**Crystals that contain yttrium and their calculated shear modulus, formation energy and longitudinal speed of sound**

The following table summarizes the shear modulus, formation energy and longitudinal speed of sound of 11 crystals that contain yttrium, as calculated with VASP at the PBEsol level.

| crystal | structure | shear modulus (GPa) | formation energy (eV/atom) | longitudinal speed of sound (km/s) |
|---|---|---|---|---|
| YScTa2O8 | P1 | 69.2 | -3.2862 | 5.4 |
| YNbO4 | P2_1 | 79.6 | -3.2221 | 6.6 |
| Rb2NaYCl6 | Fm-3m | 10.7 | -2.1421 | 3.6 |
| LaY3S4 | Pm-3m | 44.8 | -2.1300 | 5.6 |
| Na2YTe2F | Cmmm | 20.1 | -1.6507 | 4.0 |
| YScAl2N4 | P2/m | 128.9 | -1.5145 | 9.0 |
| LaYTe3 | P3m1 | 10.0 | -1.3402 | 3.1 |
| Na3YIn2S6 | C2/m | 29.4 | -1.2135 | 4.9 |
| YCo2Si2 | I4/mmm | 101.2 | -0.9042 | 6.9 |
| YScC3N6 | Cm | 49.4 | -0.8051 | 7.4 |
| Y3MgTl2 | P-3m1 | 29.3 | -0.3930 | 3.6 |

The lowest shear modulus is obtained for LaYTe3, with 10.0 GPa, and the highest for YScAl2N4, with 128.9 GPa. In most cases, the shear modulus is higher where the longitudinal speed of sound is higher. An exception is found for YScC3N6 and YNbO4. The longitudinal speed of sound of YScC3N6 is higher (7.4 km/s against 6.6 km/s), yet its shear modulus is lower (49.4 GPa against 79.6 GPa). When the crystals are grouped, the 3 that contain sodium show a mean shear modulus of 20.1 GPa, while the remainder show 64.0 GPa.